### Point defects in crystals that contain selenium: maximum gap near the Fermi level and maximum shift of a host atom

Listed here are 18 point defects in crystals that contain selenium with their maximum gap near the Fermi level and maximum shift of a host atom, as calculated with PBEsol in VASP.

\begin{tabular}{lrrrr}
\hline
crystal & crystal structure & defect & max. gap near the Fermi level (eV) & max. shift of a host atom (Å) \\
\hline
MgZn2Se3 & P3m1 & Mg interstitial, cell of 25 atoms & 0.55 & 2.45 \\
CsAuSe & Cmcm & Cs interstitial, cell of 25 atoms & 1.42 & 1.66 \\
Al2GaInSe6 & Pm & Ga interstitial, cell of 31 atoms & 0.50 & 1.29 \\
TiSn3SeS7 & Cm & Sn vacancy (next to 6 S), cell of 23 atoms & 0.69 & 0.98 \\
Cd2TeSe & P-4m2 & Cd-on-Te antisite, cell of 32 atoms & 0.61 & 0.78 \\
MgCd5Se3S3 & Pm & Se vacancy (next to 4 Cd), cell of 23 atoms & 1.45 & 0.71 \\
ZnSe & I-4m2 & H interstitial, +1.2\% biaxial strain in the (001) plane, cell of 33 atoms & 1.00 & 0.59 \\
Zn3SeS2 & P3m1 & Se vacancy (site 2 of 2), cell of 35 atoms & 1.39 & 0.58 \\
ZnTl2GeSe4 & I-42m & Zn vacancy, cell of 31 atoms & 0.29 & 0.43 \\
MgZn3SeS3 & R3m & Zn vacancy (next to 3 S and 1 Se), cell of 31 atoms & 1.86 & 0.29 \\
Zn3Te2Se & P3m1 & Zn vacancy (site 4 of 6), cell of 35 atoms & 0.46 & 0.27 \\
Cd4Hg2Se3S3 & Cm & Cd vacancy (site 4 of 4), cell of 23 atoms & 0.38 & 0.25 \\
Al2CdSe4 & spinel & Cd-on-Se antisite, cell of 28 atoms & 1.22 & 0.24 \\
Zn3Hg2SeS4 & R3m & Zn-on-Hg antisite (next to 4 S), cell of 30 atoms & 0.53 & 0.20 \\
Zn3Cd3SeS5 & P3m1 & Zn-on-Cd antisite (site 3 of 3), cell of 36 atoms & 0.55 & 0.17 \\
Zn4SeS3 & P3m1 & Zn vacancy (site 4 of 4), cell of 31 atoms & 1.60 & 0.16 \\
MoTeSe & – & Te vacancy, sheet, cell of 35 atoms & 0.97 & 0.16 \\
Sb2Te2Se & – & Se vacancy, sheet, cell of 34 atoms & 0.33 & 0.06 \\
\hline
\end{tabular}

I find no clear connection between maximum gap near the Fermi level and maximum shift of a host atom among these crystals. The 3 crystals that contain magnesium have a mean maximum gap near the Fermi level of 1.29 eV. The others average 0.80 eV.